# Computed shear modulus, Poisson's ratio and elastic constant C12 of crystals of space group P-3m1

The table lists the shear modulus, Poisson's ratio and elastic constant C12 of 8 crystals of space group P-3m1, calculated with SevenNet-l3i5+D3(BJ) in SevenNet.

| crystal | shear modulus (GPa) | Poisson's ratio | C12 (GPa) |
|---|---|---|---|
| Zr2GeO6 | 65.52 | 0.37 | 191.75 |
| AlInCu2O4 | 48.61 | 0.35 | 91.91 |
| CaMg2Bi2 | 14.99 | 0.33 | 33.35 |
| ScGa2InO6 | 75.47 | 0.31 | 143.32 |
| LuScAl2O6 | 94.07 | 0.29 | 142.23 |
| ZnAl2SnO6 | 55.71 | 0.28 | 125.27 |
| TiSnS4 | 28.02 | 0.25 | 41.15 |
| ZrTiS4 | 29.43 | 0.21 | 30.06 |

Where the elastic constant C12 is higher, the shear modulus is usually higher too. Take Zr2GeO6 and LuScAl2O6. The elastic constant C12 of Zr2GeO6 is higher, 191.75 GPa against 142.23 GPa, but its shear modulus, 65.52 GPa, is lower than that of LuScAl2O6, 94.07 GPa. Among the crystals listed, Zr2GeO6 has the highest elastic constant C12, at 191.75 GPa, and ZrTiS4 the lowest elastic constant C12, at 30.06 GPa. The 5 crystals that contain oxygen have a mean elastic constant C12 of 138.90 GPa. For the others, the mean is 34.85 GPa.